Ionisation energy, minimum direct gap and electron affinity for a set of films that contain chlorine

The data cover 12 films that contain chlorine. For each one the table gives the ionisation energy, minimum direct gap and electron affinity. We calculated them with HSE06@PBE, using GPAW 26.7.0. Before these calculations, all structures had been relaxed with PBE.

```
crystal         crystal structure                     film  ionisation energy (eV)  minimum direct gap (eV)  electron affinity (eV)
NaLiCl2O8(010)               Amm2                   10.2 Å                   9.005                      7.4                   1.612
Li2BrCl(110)               P4/mmm                   10.7 Å                   7.798                      6.5                   1.316
SrClF(100)                 P4/nmm                   10.4 Å                   7.612                      6.4                   1.187
BaSrCl4(110)                    –  10 Å, Sr at the surface                   7.390                      5.8                   1.575
LiAg3Cl4(100)                C2/m                    6.4 Å                   6.963                      3.4                   3.541
AgCl(001)               rock salt                    8.4 Å                   6.716                      4.1                   4.116
CsAgCl2(001)                 Cmcm                    5.8 Å                   6.643                      4.3                   2.296
LaClO(100)                 P4/nmm                    6.2 Å                   6.540                      5.8                   0.935
KCl(110)                CsCl type                    8.1 Å                   6.537                      5.4                   1.178
BiSeCl(010)                  Pnma                    6.2 Å                   6.264                      2.2                   4.074
Cs2BrCl(10-10)               R-3m                    8.9 Å                   6.066                      4.3                   1.753
Cd2P3Cl(001)                 C2/c                   11.3 Å                   5.446                      0.5                   5.023
```

NaLiCl2O8(010) has the largest minimum direct gap in the table, 7.4 eV. Cd2P3Cl(001) has the smallest minimum direct gap, 0.5 eV. The table shows a trend. Where the electron affinity is larger, the minimum direct gap is mostly smaller. One exception is NaLiCl2O8(010). It has a larger electron affinity than KCl(110) (1.612 eV against 1.178 eV), but its minimum direct gap is larger (7.4 eV against 5.4 eV).